**A look at the electron affinity, ionisation energy and minimum direct gap of films with (11-20) faces**

Here are 18 films with (11-20) faces, each with its electron affinity, ionisation energy and minimum direct gap. None of these numbers is measured. They come from PBE calculations that I ran in SIESTA. The atomic positions and cells had been relaxed with LDA before I ran these calculations.

| crystal | crystal structure | film | electron affinity (eV) | ionisation energy (eV) | minimum direct gap (eV) |
|---|---|---|---|---|---|
| LaYO3(11-20) | P-3m1 | 5.6 Å | 0.750 | 3.530 | 2.99 |
| AlIn4As2P3(11-20) | R3m | 4.1 Å | 3.405 | 5.242 | 2.08 |
| GeSn(11-20) | R-3m | 4.3 Å, H-capped | 3.158 | 4.863 | 2.03 |
| Si3Ge(11-20) | P3m1 | 9.6 Å, H-capped | 3.287 | 4.642 | 1.78 |
| Sc2InN3(11-20) | P3m1 | 3.4 Å | 2.012 | 3.663 | 1.70 |
| ZnHgTeSe(11-20) | R3m | 6.4 Å | 3.479 | 5.083 | 1.60 |
| Ga2AsP(11-20) | R3m | 7.8 Å | 3.918 | 5.006 | 1.60 |
| InAs(11-20) | wurtzite | 6.4 Å | 4.082 | 5.148 | 1.42 |
| ScAlN2(11-20) | P-6m2 | 3.5 Å | 2.067 | 3.464 | 1.40 |
| Si2GeSnC2(11-20) | P3m1 | 3.5 Å | 4.001 | 4.579 | 0.95 |
| GaAgO2(11-20) | P3m1 | 6.2 Å | 5.102 | 5.995 | 0.95 |
| Li3Sb(11-20) | P6_3/mmc | 9.1 Å | 3.087 | 3.767 | 0.68 |
| Al3BAs4(11-20) | R3m | 9.6 Å | 4.345 | 4.834 | 0.66 |
| MgSnN2(11-20) | R3m | 6.7 Å | 4.313 | 4.768 | 0.46 |
| ZrHfNi2Sn2(11-20) | R3m | 4.2 Å | 3.521 | 3.868 | 0.41 |
| BaCuP(11-20) | P6_3/mmc | 8.2 Å | 2.124 | 2.441 | 0.32 |
| Si2Ge5C(11-20) | P3m1 | 7.5 Å | 4.305 | 4.458 | 0.31 |
| NaNbSeS(11-20) | P-6m2 | 8.5 Å | 3.251 | 3.405 | 0.27 |

The electron affinities range from 0.750 eV for LaYO3(11-20) up to 5.102 eV for GaAgO2(11-20). Crystals with a higher ionisation energy mostly turn out to have a larger electron affinity as well. AlIn4As2P3(11-20) and MgSnN2(11-20) break the pattern. With 5.242 eV, AlIn4As2P3(11-20) has the higher ionisation energy (against 4.768 eV for MgSnN2(11-20)), while its electron affinity of 3.405 eV is smaller than the 4.313 eV of MgSnN2(11-20). GeSn(11-20) and ZrHfNi2Sn2(11-20) also go against the trend. With 4.863 eV, the ionisation energy of GeSn(11-20) is higher than the 3.868 eV of ZrHfNi2Sn2(11-20), but its electron affinity is smaller, at 3.158 eV compared with 3.521 eV.